For 15 crystals of three elements, the minimum optical phonon frequency and bulk modulus given below were calculated at the PBE+D3 level using SIESTA.

```
crystal	min. optical phonon at Γ (cm⁻¹)	bulk modulus (GPa)
Na6CdBr8 (Fm-3m)	54	18.2
Ca2AsCl (P3m1)	89	36.0
MgGeN2 (R3m)	134	118.4
Ba3Se2S (P-6m2)	32	42.3
Mg2PCl (R3m)	76	33.1
B2PN (Amm2)	371	157.6
MgZnSe2 (R3m)	56	57.0
CaMgGe (half-Heusler)	202	39.7
B2PN (Cm)	280	186.5
MgSnN2 (R3m)	107	109.1
Li4PH (I4_1/a)	97	33.9
CdSnO3 (R32)	92	139.7
Na6CdI8 (Fm-3m)	44	15.5
LiBiO3 (R-3)	89	70.4
In5AsP4 (I-4)	66	60.7
```

Minimum optical phonon frequency and bulk modulus broadly go together in this set, with a higher minimum optical phonon frequency usually matched by a higher bulk modulus. Li4PH and In5AsP4 run against this tendency. The minimum optical phonon frequency of Li4PH is higher (97 cm⁻¹ against 66 cm⁻¹), yet its bulk modulus is lower (33.9 GPa against 60.7 GPa). The minimum optical phonon frequency ranges from 32 cm⁻¹ for Ba3Se2S to 371 cm⁻¹ for B2PN (Amm2).